Using PBE in VASP 6.6.1, we calculate the defect formation energy, maximum gap near the Fermi level and maximum atomic spin moment for each of 7 hafnium vacancies. The table shows the values.

```
crystal    crystal structure                                      defect  defect formation energy (eV)  max. gap near the Fermi level (eV)  max. spin moment of an atom (μB)
HfO2                       –         Hf vacancy, sheet, cell of 35 atoms                          16.1                               4.395                             0.385
Hf3GeO8                P-43m                Hf vacancy, cell of 23 atoms                          16.5                               4.145                             0.473
MgHf2ZnO6                 R3  Hf vacancy (site 1 of 2), cell of 39 atoms                          16.4                               3.824                             0.518
ZrHf3O8                P-4m2  Hf vacancy (site 1 of 2), cell of 47 atoms                          16.1                               3.602                             0.545
ZrHfO4                 P-4m2                Hf vacancy, cell of 23 atoms                          16.2                               3.104                             0.576
Hf2SiSnO8              I-4m2  Hf vacancy (4-fold site), cell of 47 atoms                          16.6                               2.771                             0.329
KLiHfN2                P-4m2                Hf vacancy, cell of 29 atoms                          10.1                               1.734                             0.391
```

In this table, defect formation energy and maximum atomic spin moment show no clear relation. The defect formation energy is highest for the Hf vacancy in Hf2SiSnO8, at 16.6 eV, and lowest for the Hf vacancy in KLiHfN2, at 10.1 eV. A close match in defect formation energy (16.4 eV for the Hf vacancy in MgHf2ZnO6, 16.6 eV for the Hf vacancy in Hf2SiSnO8) does not carry over to the maximum atomic spin moment, which is 0.518 μB for the Hf vacancy in MgHf2ZnO6 and 0.329 μB for the Hf vacancy in Hf2SiSnO8. The report treats neutral defects and gives their energies for atom exchange with the pure elements.